This table holds the minimum direct gap, ionisation energy and electron affinity of 8 films that contain mercury, calculated with LDA in PySCF. The geometries come from an earlier relaxation with PBEsol.

| crystal | crystal structure | film | minimum direct gap (eV) | ionisation energy (eV) | electron affinity (eV) |
|---|---|---|---|---|---|
| Hg2TeSe(110) | – | 9 Å, Te at the surface | 0.5 | 4.9 | 4.42 |
| CdHgTeS(11-20) | R3m | 6.6 Å | 1.0 | 5.4 | 4.46 |
| CdHgS2(100) | Pmn2_1 | 8.3 Å | 1.3 | 6.0 | 4.69 |
| HgS(10-10) | P3_221 | 11.9 Å | 1.4 | 6.1 | 4.72 |
| Hg2Pb3Te5(11-20) | – | 11 Å, Hg at the surface | 0.6 | 5.0 | 4.87 |
| HgSe(11-20) | wurtzite | 10.9 Å | 0.5 | 5.4 | 4.93 |
| Hg5Se4S(11-20) | R3m | 8.6 Å | 0.5 | 5.5 | 4.97 |
| Hg2SeS(110) | – | 9 Å, S at the surface | 0.6 | 5.6 | 5.07 |

I split the table: the 4 crystals that contain selenium average 0.5 eV in minimum direct gap, the remaining ones 1.1 eV. Sorting by minimum direct gap roughly sorts by ionisation energy too, since larger minimum direct gaps tend to come with higher ionisation energies. One pair that does not fit is Hg2Pb3Te5(11-20) (minimum direct gap 0.6 eV, ionisation energy 5.0 eV) and Hg5Se4S(11-20) (minimum direct gap 0.5 eV, ionisation energy 5.5 eV). The minimum direct gap of Hg2Pb3Te5(11-20) is larger, and still its ionisation energy is lower.